### Work function and density of states near the Fermi level for films with (100) faces, as calculated

Here we collect 14 films with (100) faces together with their work function and density of states near the Fermi level. Every value was calculated with WC, using GPAW. We did not relax the structures with the same method: that step had already been done with PBE.

```
crystal        crystal structure                    film  work function (eV)  DOS within 0.2 eV of the Fermi level (states/eV per atom)
Ni2SiGe(100)              Pmn2_1                  10.2 Å                 4.7                                                        0.4
WMoSi4(100)                 C2/m                  11.8 Å                 4.5                                                        0.4
NiCu6(100)                  C2/m                   8.4 Å                 4.7                                                        0.4
TiNiSi2(100)              Pmn2_1                   7.6 Å                 4.4                                                        0.5
ZrInCuBi(100)             P4/nmm                   4.2 Å                 4.3                                                        0.5
CoNiSiGe(100)               P2_1                  13.7 Å                 4.7                                                        0.5
TiSi(100)                   Pnma                  13.1 Å                 2.9                                                        0.6
WSi2(100)                 I4/mmm                   8.1 Å                 5.0                                                        0.6
LiCoAs(100)               P4/nmm                   9.4 Å                 4.2                                                        0.6
RhGe(100)                      –  9 Å, Ge at the surface                 4.7                                                        0.7
TiGe2(100)                  Fddd                   3.8 Å                 4.1                                                        0.7
NbMnGe4(100)                   –  8 Å, Ge at the surface                 4.5                                                        0.7
NbMo(100)                   Cmmm                   9.7 Å                 3.8                                                        1.3
Pd3Pt2(100)                    –  8 Å, Pd at the surface                 5.3                                                        2.0
```

We find no clear connection between the work function and the density of states near the Fermi level of these crystals. The work function ranges from 2.9 eV for TiSi(100) up to 5.3 eV for Pd3Pt2(100).